Here 14 crystals that contain titanium are listed with elastic constant C12, elastic constant C13, Young's modulus and longitudinal speed of sound. These values were calculated in MACE 0.3.16 with MACE-MPA-0.

| crystal | structure | C12 (GPa) | C13 (GPa) | Young's modulus (GPa) | longitudinal speed of sound (km/s) |
|---|---|---|---|---|---|
| TiCu2W | P4/mmm | 127 | 120.2 | 152 | 4.7 |
| TiBiO3 | R3m | 79 | 74.3 | 124 | 4.7 |
| HfTiTa2Si4 | R3m | 51 | 99.2 | 175 | 5.0 |
| Ti3Ta2CuRu4 | P4mm | 147 | 151.4 | 182 | 5.1 |
| Sr3TiO5 | I4/mcm | 34 | 53.9 | 94 | 5.1 |
| Ti2CoMo | P4/mmm | 125 | 119.3 | 113 | 5.5 |
| ScTi2BiO6 | R3 | 134 | 127.7 | 117 | 5.9 |
| MgTiGeSnO6 | R3 | 104 | 59.8 | 132 | 6.1 |
| LaSc2TiO6 | R3 | 121 | 93.0 | 134 | 6.4 |
| TiNb2SiC4 | P3m1 | 133 | 123.8 | 124 | 6.6 |
| HfTiNbN3 | I4mm | 255 | 162.1 | 290 | 6.7 |
| HfTi2N3 | I4/mmm | 194 | 144.3 | 361 | 7.3 |
| TiNb4N5 | I4/mmm | 293 | 169.0 | 286 | 7.5 |
| Ti2CrCN2 | P3m1 | 156 | 156.6 | 395 | 9.1 |

The crystals TiNb2SiC4 and HfTiNbN3 have nearly the same longitudinal speed of sound, 6.6 km/s and 6.7 km/s. Their elastic constant C12 differs clearly, with 133 GPa for TiNb2SiC4 and 255 GPa for HfTiNbN3. Where the longitudinal speed of sound is higher, the elastic constant C12 is usually higher too.

Compare LaSc2TiO6 with Ti3Ta2CuRu4. The longitudinal speed of sound of LaSc2TiO6 is higher: 6.4 km/s against 5.1 km/s. The elastic constant C12 of LaSc2TiO6 is lower: 121 GPa against 147 GPa. The comparison of Sr3TiO5 with TiCu2W gives one more exception. The longitudinal speed of sound is 5.1 km/s for Sr3TiO5 and 4.7 km/s for TiCu2W, so Sr3TiO5 has the higher value. The elastic constant C12 is 34 GPa for Sr3TiO5 and 127 GPa for TiCu2W, which makes it lower for Sr3TiO5.